The table below lists the effective electron mass, minimum direct gap and density of 7 crystals of space group Pmma, all calculated with rev-vdW-DF2 in VASP.

```
crystal  electron mass (mₑ)  minimum direct gap (eV)  density (g/cm³)
InBN2                   0.2                      0.3              5.0
ScBN2                   0.3                      1.4              3.5
MgCl2                   0.4                      4.2              2.3
GaBN2                   0.5                      2.2              3.8
AlBN2                   0.5                      2.6              2.3
WMoS4                   0.6                      1.5              6.3
WMoSe4                  0.7                      1.1              8.0
```

If we order the crystals by density, the minimum direct gap mostly falls along the list. A case that runs against it is GaBN2, whose density of 3.8 g/cm³ exceeds the 3.5 g/cm³ of ScBN2, while its minimum direct gap of 2.2 eV is larger than the value for ScBN2, 1.4 eV. The 4 crystals that contain boron have a mean density of 3.6 g/cm³. The others have a mean of 5.5 g/cm³. When one element is replaced by the one below it in the periodic table, the density goes up each time (AlBN2 2.3 g/cm³, GaBN2 3.8 g/cm³, InBN2 5.0 g/cm³).